**Comparison of films with (11-20) faces by ionisation energy and band gap**

This entry collects 12 films with (11-20) faces. For each one, the ionisation energy and band gap were calculated with optB88-vdW, and the runs were done in CP2K 2026.2.

```
crystal,crystal structure,film,ionisation energy (eV),band gap (eV)
Li2ClF(11-20),P3m1,14.2 Å,7.511,5.35
Y2ScAlO6(11-20),–,"8 Å, O at the surface",6.452,3.65
Y6Sc3Al3Se4O14(11-20),–,"8 Å, Se at the surface",6.899,2.35
ZnCdTeSe(11-20),R3m,4.3 Å,5.697,2.07
Hf2CN4(11-20),P-3m1,8.8 Å,5.215,1.94
CdTe(11-20),wurtzite,9.2 Å,5.577,1.58
AlInSbN(11-20),P3m1,3.9 Å,5.180,1.38
SnPbSe2(11-20),R-3m,4.3 Å,4.839,1.31
ZnSiN2(11-20),P3m1,4.6 Å,5.804,1.06
InAlSb2(11-20),P3m1,8.9 Å,4.974,1.04
Si2GeC(11-20),P6_3mc,6.9 Å,4.486,0.50
AlGaAsN(11-20),P3m1,5.4 Å,5.341,0.42
```

The ionisation energy spans a range from 4.486 eV for Si2GeC(11-20) up to 7.511 eV for Li2ClF(11-20), which mark the lowest and highest values in the set. As a rough rule in this set, the larger the band gap, the higher the ionisation energy, with some pairs breaking the pattern. A case that breaks the pattern is Hf2CN4(11-20). Its band gap of 1.94 eV is larger than the 1.06 eV of ZnSiN2(11-20), and yet its ionisation energy, at 5.215 eV, is lower than the 5.804 eV of ZnSiN2(11-20). Likewise, SnPbSe2(11-20) has a larger band gap than AlGaAsN(11-20) (1.31 eV and 0.42 eV), while its ionisation energy of 4.839 eV is lower than the 5.341 eV found for AlGaAsN(11-20).